# Table: mean nearest-neighbour distance, lattice parameter c and density for crystals of space group I-42d that contain sulfur

Below are calculated mean nearest-neighbour distance, lattice parameter c and density for 7 crystals of space group I-42d that contain sulfur. The method throughout is SevenNet-l3i5, and the code is SevenNet 0.13.0.

\begin{tabular}{lrrr}
\hline
crystal & mean nearest-neighbour distance (Å) & c (Å) & density (g/cm³) \\
\hline
SiS2 & 2.1507 & 8.6763 & 2.190 \\
ZnBeS2 & 2.1793 & 10.1568 & 3.368 \\
AlAgS2 & 2.3536 & 10.5187 & 3.803 \\
AlCuS2 & 2.2891 & 10.5245 & 3.430 \\
AlAuS2 & 2.3573 & 10.5866 & 5.529 \\
AgGaS2 & 2.3797 & 10.5999 & 4.521 \\
InAgS2 & 2.5250 & 11.4968 & 4.707 \\
\hline
\end{tabular}

- There is a rough trend in the table: a larger lattice parameter c mostly comes with a larger mean nearest-neighbour distance.
- An exception to watch for is AlCuS2. Its lattice parameter c of 10.5245 Å is above the 10.5187 Å of AlAgS2, and still its mean nearest-neighbour distance (2.2891 Å) is smaller than that of AlAgS2 (2.3536 Å).
- The largest mean nearest-neighbour distance belongs to InAgS2, with 2.5250 Å, and the smallest mean nearest-neighbour distance to SiS2, with 2.1507 Å.